**Values of electron mean free path at 300 K, lattice parameter b and lattice parameter c calculated for crystals of space group Fmm2**

Listed below are the electron mean free path at 300 K, lattice parameter b and lattice parameter c of 10 crystals of space group Fmm2, as calculated with PBEsol using the unnamed plane-wave code.

| crystal | electron mean free path at 300 K (nm) | b (Å) | c (Å) |
|---|---|---|---|
| ZrHfTa2Si2 | 5.65 | 9.06 | 8.738 |
| Ta3NbSi2 | 5.03 | 8.68 | 8.681 |
| ZrTa3Si2 | 4.64 | 8.86 | 8.735 |
| Zr3WSi2 | 4.61 | 8.79 | 9.148 |
| HfTa3Si2 | 4.59 | 8.84 | 8.722 |
| ZrTa2MoSi2 | 4.55 | 8.74 | 8.697 |
| TiTa3Si2 | 4.43 | 8.67 | 8.636 |
| Ta3WSi2 | 3.01 | 8.55 | 8.615 |
| Ta3MoSi2 | 2.68 | 8.55 | 8.614 |
| V3MoSi2 | 1.98 | 8.12 | 8.096 |

With 5.65 nm, ZrHfTa2Si2 has the longest electron mean free path at 300 K of all crystals in the table, whereas the electron mean free path at 300 K of V3MoSi2 is shortest, at 1.98 nm. Where the electron mean free path at 300 K is longer, the lattice parameter b is mostly larger too. This trend is not followed by Ta3NbSi2 and HfTa3Si2. For Ta3NbSi2, the electron mean free path at 300 K is 5.03 nm and the lattice parameter b is 8.68 Å, while for HfTa3Si2 they are 4.59 nm and 8.84 Å. Thus the electron mean free path at 300 K of Ta3NbSi2 is longer, but its lattice parameter b is smaller. No steady trend in the electron mean free path at 300 K is found in the series TiTa3Si2 4.43 nm, ZrTa3Si2 4.64 nm, HfTa3Si2 4.59 nm, although a single element is simply replaced by successively heavier members of its group. When the crystals are divided according to whether they contain molybdenum, the mean electron mean free path at 300 K is 3.07 nm for the 3 that do and 4.57 nm for those that do not.